## Films with (100) faces that contain oxygen: calculated surface energy, minimum direct gap and ionisation energy

The following table reports calculated surface energy, minimum direct gap and ionisation energy for 8 films with (100) faces that contain oxygen, obtained with PBEsol in VASP 6.6.1.

| crystal | crystal structure | film | surface energy (J/m²) | minimum direct gap (eV) | ionisation energy (eV) |
|---|---|---|---|---|---|
| Mg3Zn2O5(100) | C2/m | 13.0 Å | 2.6 | 0.2 | 4.2 |
| Li3Al2GaO6(100) | C2/m | 13.0 Å | 2.1 | 2.5 | 5.0 |
| ZrO2(100) | P4_2/nmc | 9.0 Å | 1.5 | 3.1 | 5.2 |
| BaSrHfTiO6(100) | I-4 | 8.5 Å | 1.2 | 2.9 | 6.0 |
| SrYCoO4(100) | I4mm | 3.7 Å | 1.0 | 0.4 | 3.2 |
| AlGaO3(100) | C2/m | 17.5 Å | 0.8 | 3.1 | 6.8 |
| Ta2O5(100) | Pmmn | 3.8 Å | 0.6 | 3.0 | 6.8 |
| SiO2(100) | P2_1 | 4.4 Å | 0.6 | 5.5 | 8.4 |

For the majority of entries, a crystal whose ionisation energy is higher than that of another has a lower surface energy. This trend is not without exceptions. Li3Al2GaO6(100) has a higher ionisation energy than SrYCoO4(100) (5.0 eV against 3.2 eV), yet its surface energy is higher (2.1 J/m² against 1.0 J/m²).